For this exercise we computed the density, volume per atom and formation energy of 11 crystals that contain rhenium with LAK, using VASP, and collected the results in the following table. The mean atomic mass is included for comparison. It follows from the formula rather than from any calculation.

| crystal | structure | density (g/cm³) | volume per atom (Å³) | formation energy (eV/atom) | mean atomic mass (u) |
|---|---|---|---|---|---|
| Re3Sn | Pm-3n | 17.1 | 16.41 | 0.706 | 169.34 |
| GaAuRe2 | P4/mmm | 17.2 | 15.46 | 0.591 | 159.78 |
| Re3Si | Pm-3n | 16.9 | 14.38 | 0.214 | 146.68 |
| Re3W | P4/mmm | 20.1 | 15.35 | 0.113 | 185.62 |
| TaRe | P4/nmm | 18.1 | 16.80 | −0.268 | 183.58 |
| TaNbRe2 | C2/m | 16.1 | 16.67 | −0.273 | 161.57 |
| TiTaNb2Re4 | P2/m | 14.7 | 16.38 | −0.308 | 144.93 |
| TiNbRe2 | C2/m | 13.2 | 16.10 | −0.332 | 128.30 |
| VRe | CsCl type | 13.9 | 14.21 | −0.499 | 118.58 |
| BaNaRePbO6 | F-43m | 7.5 | 14.33 | −2.121 | 64.97 |
| Ba2NaReO6 | Fm-3m | 6.5 | 14.74 | −2.569 | 57.99 |

Of all the crystals here, Re3W has the highest density (20.1 g/cm³), while Ba2NaReO6 has the lowest (6.5 g/cm³). If you plot the density against the mean atomic mass, most points follow a rising trend, so a higher mean atomic mass usually means a higher density. You can see an exception in Re3Sn and GaAuRe2: Re3Sn has the higher mean atomic mass of the two, 169.34 u compared with 159.78 u, and still its density (17.1 g/cm³) is lower than that of GaAuRe2 (17.2 g/cm³).